**Calculated values of volume per atom, density and maximum zone-centre phonon frequency without LO shift for crystals of three elements**

The following table contains calculated volume per atom, density and maximum zone-centre phonon frequency without LO shift for 10 crystals of three elements. The calculations were done with PET-OMat-S in UPET. Unlike the other columns, the mean atomic mass was not calculated but obtained from the formula.

| crystal | structure | mean atomic mass (u) | volume per atom (Å³) | density (g/cm³) | max. phonon at Γ, no LO shift (cm⁻¹) |
|---|---|---|---|---|---|
| Li2TiAl | Heusler | 22.18 | 14.9 | 2.476 | 454 |
| Fe2TeSe | P-3m1 | 79.57 | 17.7 | 7.481 | 226 |
| TiAlAs | Fdd2 | 49.92 | 16.0 | 5.183 | 360 |
| Cd3Hg3P4 | P-42m | 106.29 | 25.3 | 6.972 | 235 |
| NbRuN2 | P-6m2 | 55.50 | 10.7 | 8.594 | 533 |
| LaTaO4 | P2/c | 63.98 | 14.1 | 7.561 | 766 |
| LiAl4Au | Cccm | 51.97 | 16.5 | 5.224 | 540 |
| CoCu3Ag | I4mm | 71.49 | 12.9 | 9.226 | 246 |
| Ni9PtRu2 | P4/mmm | 77.12 | 11.8 | 10.876 | 256 |
| GaFe2N | P2_1 | 48.85 | 11.0 | 7.354 | 626 |

The maximum zone-centre phonon frequency without LO shift and the mean atomic mass mostly move in opposite directions in this table: a higher maximum zone-centre phonon frequency without LO shift usually goes with a lower mean atomic mass. For LaTaO4 and Li2TiAl, the trend is reversed: LaTaO4 has the higher maximum zone-centre phonon frequency without LO shift of the two (766 cm⁻¹ and 454 cm⁻¹), but the mean atomic mass of LaTaO4 (63.98 u) is higher than that of Li2TiAl (22.18 u). The maximum zone-centre phonon frequency without LO shift ranges from 226 cm⁻¹ for Fe2TeSe to 766 cm⁻¹ for LaTaO4.